### Calculated minimum optical phonon frequency and volume per atom for crystals that contain arsenic

The following table holds calculated values of the minimum optical phonon frequency and volume per atom for 13 crystals that contain arsenic. The calculations were done with SevenNet-l3i5 in SevenNet.

| crystal | min. optical phonon at Γ (cm⁻¹) | volume per atom (Å³) |
|---|---|---|
| BaLaPd4As4 (C2/m) | 19.7 | 20.98 |
| Li6AsClO5 (F-43m) | -111.8 | 11.92 |
| MgGeAs2 (Pna2_1) | 49.6 | 25.63 |
| Mn2AgAuAs2 (P-4m2) | 18.2 | 17.58 |
| Ga2In3As5 (C2) | 65.0 | 27.23 |
| Zn3AsP (P-6m2) | -41.2 | 20.61 |
| Sr2AsF (P4/mmm) | 37.2 | 26.53 |
| V6AlAs (Pm-3) | 140.0 | 13.69 |
| Sc2TlAs2P (P-6m2) | -41.5 | 26.86 |
| BaMnCoAs2 (I-4m2) | 67.7 | 20.62 |
| Cu4BiAs3S4 (Pm) | 27.9 | 20.91 |
| NaCuAs (P6_3/mmc) | 49.1 | 20.73 |
| BaCoNiAs2 (I-4m2) | 32.2 | 20.34 |

The highest minimum optical phonon frequency in the table is found for V6AlAs (140.0 cm⁻¹), and the lowest for Li6AsClO5 (-111.8 cm⁻¹). No clear tendency is found when the volume per atom is compared with the minimum optical phonon frequency in this set. For Zn3AsP and Sc2TlAs2P, the minimum optical phonon frequency is nearly the same, -41.2 cm⁻¹ against -41.5 cm⁻¹. Their volumes per atom, however, are clearly different, 20.61 Å³ against 26.86 Å³.

Where a phonon frequency is listed as negative in the table, an imaginary frequency is meant. The structure in question is therefore not stable in this form.